## Crystals that contain sulfur: density, minimum direct gap and mean nearest-neighbour distance from calculation

Using PBE as implemented in GPAW 26.7.0, we computed the density, minimum direct gap and mean nearest-neighbour distance of 7 crystals that contain sulfur, and the table shows them side by side.

| crystal | density (g/cm³) | minimum direct gap (eV) | mean nearest-neighbour distance (Å) |
|---|---|---|---|
| ZnCd3Se3S (Pm) | 5.155 | 0.7 | 2.53 |
| Ga2HgS4 (I-4) | 4.641 | 1.6 | 2.37 |
| Zn5SnSe3S3 (P3m1) | 4.537 | 1.0 | 2.44 |
| Mg2Cd2Te2SeS (Pmm2) | 4.368 | 1.1 | 2.63 |
| Al2HgS4 (I-4) | 3.870 | 2.1 | 2.32 |
| Sr2ZrSnS6 (P-3m1) | 3.807 | 0.8 | 2.67 |
| Li4SiGeS6 (Cm) | 2.162 | 2.4 | 2.25 |

Across the table, minimum direct gaps run from 0.7 eV for ZnCd3Se3S to 2.4 eV for Li4SiGeS6. Crystals with a larger mean nearest-neighbour distance tend to have a smaller minimum direct gap. One pair that goes against it is Mg2Cd2Te2SeS and ZnCd3Se3S. Although Mg2Cd2Te2SeS has the larger mean nearest-neighbour distance, 2.63 Å compared with 2.53 Å, its minimum direct gap of 1.1 eV is larger than the 0.7 eV of ZnCd3Se3S. A mean minimum direct gap of 0.9 eV for the 3 crystals that contain selenium stands against 1.7 eV for all the others. With PBE, crystals usually come out slightly too large, so their densities are slightly too low.